The workflow computed bulk modulus and minimum optical phonon frequency for 9 crystals of space group C2/m. It used MACE-MPA-0 as the method and MACE as the program. The results are collected in the following table. The chemical formula alone gives the mean atomic mass. It is listed for reference, not as a calculated result.

| crystal | bulk modulus (GPa) | mean atomic mass (u) | min. optical phonon at Γ (cm⁻¹) |
|---|---|---|---|
| HfGa4O8 | 139.77 | 45 | 93 |
| NbReGe4 | 147.14 | 95 | 89 |
| ScMnAu4 | 121.08 | 148 | 59 |
| Mn5CdS6 | 57.64 | 48 | 51 |
| TaWSiC | 257.56 | 101 | 50 |
| MnCr2AuO4 | 124.74 | 52 | 49 |
| Ti3Pb2O8 | 97.09 | 53 | 38 |
| Zr2HfWS8 | 41.06 | 67 | -30 |
| Ge3Sn2Te5 | 43.04 | 109 | -54 |

As a rule, the bulk modulus is higher in crystals whose minimum optical phonon frequency is higher. The tendency does not hold for every pair. For HfGa4O8, the minimum optical phonon frequency is higher than for TaWSiC (93 cm⁻¹ and 50 cm⁻¹), but the bulk modulus is lower (139.77 GPa and 257.56 GPa).

In the phonon table, a negative frequency is the convention for an imaginary one. Any imaginary frequency indicates that this form of the structure is unstable.